**Calculated formation energy, mean nearest-neighbour distance and effective electron mass for crystals of space group Fm-3m**

For 11 crystals of space group Fm-3m we calculated the formation energy, mean nearest-neighbour distance and effective electron mass with PBEsol in Quantum ESPRESSO, and the table collects the results. The mean atomic mass is not a calculated result. It follows directly from the formula.

| crystal | formation energy (eV/atom) | mean atomic mass (u) | mean nearest-neighbour distance (Å) | electron mass (mₑ) |
|---|---|---|---|---|
| La2ScAlO6 | -3.45 | 44.6 | 2.06 | 0.555 |
| SrCaHf2O6 | -3.36 | 58.1 | 2.21 | 0.482 |
| Sr2HfSnO6 | -2.86 | 56.8 | 2.21 | 0.346 |
| Ba2ZrPbO6 | -2.56 | 66.9 | 2.26 | 0.368 |
| Sr2HfPbO6 | -2.54 | 65.7 | 2.22 | 0.318 |
| Sr2ZrPbO6 | -2.54 | 57.0 | 2.24 | 0.381 |
| Sr2TiPbO6 | -2.47 | 52.6 | 2.14 | 0.383 |
| ZrTiGe2O6 | -2.10 | 38.0 | 2.11 | 0.273 |
| Cs2SnCl6 | -1.61 | 66.4 | 2.72 | 0.548 |
| KBa2BrO6 | -1.45 | 49.0 | 2.10 | 0.599 |
| Cs2TeBr6 | -1.26 | 97.0 | 2.96 | 0.388 |

Sorting by effective electron mass tells you little about the mean nearest-neighbour distance. The two don't follow each other in any obvious way in this set. In the series Sr2TiPbO6 0.383 mₑ, Sr2ZrPbO6 0.381 mₑ, Sr2HfPbO6 0.318 mₑ we swap one element for the next one down its group, and each swap lowers the effective electron mass.

Of all the crystals here, KBa2BrO6 has the largest effective electron mass, at 0.599 mₑ, and ZrTiGe2O6 has the smallest, at 0.273 mₑ. If we split the table, the 3 crystals that contain zirconium average 0.341 mₑ in effective electron mass, and the others average 0.452 mₑ.